Using SIESTA with PBEsol, the formation energy and effective hole mass were calculated for 10 crystals of space group I-4m2, and the results are gathered in the table. Unlike the other columns, the mean atomic mass comes from the formula alone rather than from the calculations.

| crystal | mean atomic mass (u) | formation energy (eV/atom) | hole mass (mₑ) |
|---|---|---|---|
| KAlF4 | 23.68 | -3.28 | 3.485 |
| ZrHfSiGeO8 | 41.54 | -3.01 | 2.551 |
| ZrHfGe2O8 | 45.25 | -2.71 | 2.250 |
| Zn5Se4S | 67.48 | -0.60 | 0.260 |
| Ga3AsP2 | 57.67 | -0.36 | 0.171 |
| CdPb4Se5 | 133.61 | -0.34 | 0.569 |
| Al2GaSbAs2 | 65.88 | -0.28 | 0.151 |
| GaB2P3 | 30.71 | -0.26 | 0.255 |
| GaIn2P3 | 65.38 | -0.24 | 0.162 |
| GaIn4As2P3 | 77.18 | -0.21 | 0.067 |

In this set the effective hole mass and the formation energy pull in opposite directions: where the effective hole mass is larger, the formation energy is mostly lower. Not every crystal follows this pattern. Compare CdPb4Se5 and Zn5Se4S, whose effective hole mass values are 0.569 mₑ and 0.260 mₑ, respectively. Although the effective hole mass of CdPb4Se5 is larger, its formation energy (-0.34 eV/atom) is higher than that of Zn5Se4S (-0.60 eV/atom).